Crystals that contain silver compared by density, mean nearest-neighbour distance and formation energy

Using MACE 0.3.16 with MACE-MPA-0, density, mean nearest-neighbour distance and formation energy were calculated for 7 crystals that contain silver. The table gives the results. No calculation lies behind the mean atomic mass. It is fixed by the composition in the formula.

```
crystal,structure,density (g/cm³),mean nearest-neighbour distance (Å),formation energy (eV/atom),mean atomic mass (u)
MgAg2SiSe4,I-4,4.69,2.442,-0.5316,73.0
CsAgCl2,P4/nmm,3.85,2.850,-1.3358,77.9
GaCd2AgSe2S2,Fmm2,4.97,2.461,-0.5643,78.1
Al3Cu4AgPt2,Cm,9.17,2.509,-0.3531,83.3
Ca3Ag8,Im-3m,6.41,2.915,-0.2323,89.4
Cu3AgPt,R3m,11.61,2.632,-0.0049,98.7
ScZrAgHg5,Amm2,12.00,2.985,-0.1397,155.9
```

- Of all entries, Cu3AgPt has the highest formation energy (-0.0049 eV/atom) and CsAgCl2 the lowest (-1.3358 eV/atom).
- Crystals with a higher density mostly have a higher formation energy as well, though not in every case.
- GaCd2AgSe2S2 and MgAg2SiSe4 go against this: GaCd2AgSe2S2 has the higher density (4.97 g/cm³ against 4.69 g/cm³), yet its formation energy is lower, -0.5643 eV/atom against -0.5316 eV/atom.

Whether each crystal can actually be made is not settled by these calculations. Some are only on paper.